# Crystals with the cubic Laves structure: calculated mean nearest-neighbour distance, formation energy and density

For 9 crystals with the cubic Laves structure, the mean nearest-neighbour distance, formation energy and density were calculated with PBEsol, using the unnamed code, and are summarised in the table. The mean atomic mass follows directly from the formula of each crystal and is not a calculated result.

| crystal | mean nearest-neighbour distance (Å) | mean atomic mass (u) | formation energy (eV/atom) | density (g/cm³) |
|---|---|---|---|---|
| NbMo2 | 2.7590 | 95 | 0.1071 | 9.42 |
| CaNi2 | 2.6423 | 52 | -0.1774 | 5.93 |
| KBi2 | 3.5330 | 152 | -0.3011 | 7.20 |
| InCu2 | 2.6265 | 81 | -0.0281 | 9.27 |
| CaPd2 | 2.8443 | 84 | -0.6839 | 7.63 |
| ZrZn2 | 2.7214 | 74 | -0.3141 | 7.65 |
| MgAu2 | 2.8729 | 139 | -0.3205 | 12.25 |
| CsBi2 | 3.6026 | 184 | -0.3310 | 8.18 |
| CaPt2 | 2.8430 | 143 | -0.9192 | 13.00 |

For CsBi2, a mean nearest-neighbour distance of 3.6026 Å is obtained, the largest in the table. The smallest, 2.6265 Å, is obtained for InCu2. The mean atomic mass and the mean nearest-neighbour distance tend to rise together, with a higher mean atomic mass usually accompanied by a larger mean nearest-neighbour distance. One departure from this is found for NbMo2 compared with CaPd2. The mean atomic mass is higher for NbMo2 (95 u against 84 u), but the mean nearest-neighbour distance is smaller (2.7590 Å against 2.8443 Å). With one element moved down its group and the rest kept, the mean nearest-neighbour distance varies without a consistent direction (CaNi2 2.6423 Å, CaPd2 2.8443 Å, CaPt2 2.8430 Å).